Calculated values of minimum direct gap, electron affinity and ionisation energy across films that contain selenium

The table below lists the minimum direct gap, electron affinity and ionisation energy of 12 films that contain selenium, calculated with PBEsol in CP2K. These calculations start from structures that had already been relaxed with r2SCAN.

```
crystal,crystal structure,film,minimum direct gap (eV),electron affinity (eV),ionisation energy (eV)
LaCuSeO(100),P4/nmm,6.0 Å,1.00,2.3,3.259
Mg3SnPb2Se6(010),C2/m,12.4 Å,0.74,3.5,4.286
SnPb2Se3(11-20),P-3m1,8.6 Å,0.95,3.7,4.451
Pb6Te5Se(10-10),P-3m1,3.9 Å,0.43,4.0,4.473
SnPbTeSe(11-20),R3m,8.8 Å,0.94,3.8,4.582
Zn3TeSeS(100),Imm2,4.0 Å,1.88,3.3,5.212
Cd2SeS(11-20),R-3m,3.9 Å,1.03,4.3,5.282
KSeCN(010),Pbcm,10.0 Å,3.58,1.9,5.477
ZnSe(10-10),P6_3mc,6.9 Å,1.57,4.1,5.706
LuAgSe2(001),P2_12_12_1,20.1 Å,1.21,4.5,5.738
Zn3SeS2(11-20),P3m1,5.8 Å,2.23,3.7,5.900
Zn4SeS3(11-20),P3m1,3.8 Å,3.07,3.2,6.270
```

Of the crystals listed, KSeCN(010) has the largest minimum direct gap (3.58 eV) and Pb6Te5Se(10-10) the smallest (0.43 eV). Sorting the table by ionisation energy shows the minimum direct gap generally increasing as well, with some exceptions. For Pb6Te5Se(10-10) and LaCuSeO(100) the pattern is reversed: Pb6Te5Se(10-10) has the higher ionisation energy (4.473 eV vs 3.259 eV) but the smaller minimum direct gap (0.43 eV vs 1.00 eV). A second departure from the trend is found for LuAgSe2(001) and Zn3TeSeS(100). Although the ionisation energy of LuAgSe2(001) is higher (5.738 eV compared with 5.212 eV), its minimum direct gap is smaller, at 1.21 eV against 1.88 eV for Zn3TeSeS(100). The mean minimum direct gap is 0.77 eV among the 4 crystals that contain lead and 1.95 eV among the rest.